# Results for crystals of space group Immm: densities of states near the Fermi level

The following 9 crystals of space group Immm are shown with densities of states near the Fermi level. The calculations used SCAN and were run in VASP. The structures were relaxed with PBE before these calculations. The mean atomic mass comes from the chemical formula, not from the calculations.

```
crystal   DOS within 0.2 eV of the Fermi level (states/eV per atom)  mean atomic mass (u)
ZrNb2CN2                                                      0.360                    53
Nb2WCN2                                                       0.481                    68
Hf2TaC3                                                       0.212                    96
InNi2Sb                                                       0.517                    88
InNi2Bi                                                       0.612                   110
Sc3CoC4                                                       0.348                    30
Ti2TaC3                                                       0.250                    52
Au3BrCl2                                                      0.342                   124
Ti2NbN3                                                       0.422                    38
```

- At 0.612 states/eV per atom, the density of states near the Fermi level of InNi2Bi is the highest here. The density of states near the Fermi level of Hf2TaC3, 0.212 states/eV per atom, is the lowest.
- In this table, the density of states near the Fermi level does not clearly track the mean atomic mass.
- Averaged over the 5 crystals that contain carbon, the density of states near the Fermi level is 0.330 states/eV per atom. For the others it is 0.473 states/eV per atom.
- Sc3CoC4 and Au3BrCl2 have nearly the same density of states near the Fermi level, 0.348 states/eV per atom and 0.342 states/eV per atom. Their mean atomic mass differs clearly, 30 u against 124 u.